Using r2SCAN+D3(BJ) as implemented in GPAW, the maximum gap near the Fermi level and defect formation energy were computed for 8 point defects in crystals that contain tin. The table summarizes these values.

```
crystal    crystal structure                                      defect  max. gap near the Fermi level (eV)  defect formation energy (eV)
SnS2               CdI2 type          S-on-Sn antisite, cell of 27 atoms                                 1.8                           4.2
PtSnS4                 P-3m1  S vacancy (next to 3 Pt), cell of 23 atoms                                 0.6                           2.4
Sn4SeS7                   Cm  Sn vacancy (site 3 of 4), cell of 23 atoms                                 1.2                           3.8
TiSnSeS3                P3m1            O interstitial, cell of 37 atoms                                 0.3                          -0.9
ZrSnSe4                P-3m1           Li interstitial, cell of 25 atoms                                 0.6                          -1.8
PtSnSe2S2               P3m1         Se-on-Pt antisite, cell of 24 atoms                                 0.3                           2.1
ZrSnSeS3                P3m1          S-on-Sn antisite, cell of 24 atoms                                 0.8                           3.3
PtSn3S8                 C2/m  Sn vacancy (site 1 of 2), cell of 23 atoms                                 1.4                           3.7
```

In general, the maximum gap near the Fermi level is larger where the defect formation energy is higher, with some exceptions. A case that does not fit is that of the Se-on-Pt antisite in PtSnSe2S2 and the Li interstitial in ZrSnSe4. The defect formation energy is 2.1 eV for the Se-on-Pt antisite in PtSnSe2S2 and -1.8 eV for the Li interstitial in ZrSnSe4, and the maximum gap near the Fermi level is 0.3 eV and 0.6 eV, so the crystal with the higher defect formation energy here has the smaller maximum gap near the Fermi level. Grouping the table shows a difference in maximum gap near the Fermi level: a mean of 0.6 eV for the 5 crystals that contain selenium, and 1.3 eV for the rest.

The defects are neutral, and their energies refer to atoms exchanged with the pure elements.